Values of minimum direct gap, electron affinity and ionisation energy for films with (010) faces that contain germanium

Here you'll find 11 films with (010) faces that contain germanium. For each, the minimum direct gap, electron affinity and ionisation energy were calculated with PBE in CP2K 2026.2. Before these calculations, all structures had been relaxed with PBEsol.

| crystal | crystal structure | film | minimum direct gap (eV) | electron affinity (eV) | ionisation energy (eV) |
|---|---|---|---|---|---|
| ZrGeO4(010) | Cmmm | 10.0 Å | 0.59 | 6.44 | 7.0 |
| Si2Ge2F(010) | – | 13 Å, H-capped, F at the surface | 0.54 | 6.49 | 6.9 |
| Pt2GeCO2(010) | Pc | 10.8 Å | 0.69 | 5.64 | 6.2 |
| Ge2SiN4(010) | P2_1/m | 4.5 Å | 0.61 | 5.46 | 6.0 |
| Ag2GeS3(010) | Cmc2_1 | 10.4 Å | 1.03 | 4.65 | 5.6 |
| Si3Ge3SnC(010) | Cm | 3.8 Å | 0.86 | 4.37 | 5.0 |
| Si5Ge(010) | Imm2 | 5.8 Å, H-capped | 1.63 | 3.13 | 4.8 |
| Si3Ge(010) | Pmn2_1 | 7.8 Å, H-capped | 1.25 | 3.50 | 4.8 |
| Ge3Te2S(010) | Cm | 4.0 Å | 0.93 | 3.82 | 4.6 |
| SiGe5(010) | Imm2 | 12.0 Å, H-capped | 0.97 | 3.69 | 4.4 |
| Si2Ge3Sn(010) | Imm2 | 18.2 Å, H-capped | 0.57 | 3.66 | 4.2 |

Si5Ge(010) comes out on top for minimum direct gap with 1.63 eV, while Si2Ge2F(010) sits at the bottom with 0.54 eV. In most cases, the crystals with a larger minimum direct gap show a smaller electron affinity. Ag2GeS3(010) and Si2Ge3Sn(010) go against the trend. With 1.03 eV against 0.57 eV, Ag2GeS3(010) has the larger minimum direct gap, yet its electron affinity of 4.65 eV is larger than the 3.66 eV of Si2Ge3Sn(010).